Computed elastic constant C33, elastic constant C12, elastic constant C44 and Young's modulus of crystals of space group P3m1

The table lists 12 crystals of space group P3m1. For each, it gives the elastic constant C33, elastic constant C12, elastic constant C44 and Young's modulus. The values were calculated with SevenNet-l3i5 in SevenNet.

```
crystal	C33 (GPa)	C12 (GPa)	C44 (GPa)	Young's modulus (GPa)
CrW3B8	533.11	235.90	112.41	329.5
TaNbN	390.16	175.52	89.05	234.7
HfMoN	350.41	206.12	87.94	211.6
ZrHfCrN3	232.81	163.42	81.82	164.9
MgZnCdO3	264.15	111.05	51.51	152.2
HfNbCrN3	227.53	181.84	80.66	143.3
MnCoRu2Ge2	251.69	202.71	41.27	101.5
Al5NiPt4	250.45	128.11	58.89	55.2
GaInBAs3	133.68	45.85	19.95	53.2
Mg3Cd3SeS5	82.35	43.49	14.34	44.6
Cd2SeS	80.47	41.96	12.95	40.5
Mn4Hg2TeSe5	49.01	43.84	10.42	26.2
```

Elastic constant C44 and Young's modulus tended to rise together. A higher elastic constant C44 usually came with a higher Young's modulus. Compare HfNbCrN3 with MgZnCdO3. The elastic constant C44 of HfNbCrN3 was 80.66 GPa, that of MgZnCdO3 was 51.51 GPa. The Young's modulus came to 143.3 GPa and 152.2 GPa. So the Young's modulus of HfNbCrN3 was lower, against the tendency.

The 3 crystals that contain selenium had a mean Young's modulus of 37.1 GPa. The others averaged 160.7 GPa. The Young's modulus was highest for CrW3B8 (329.5 GPa) and lowest for Mn4Hg2TeSe5 (26.2 GPa).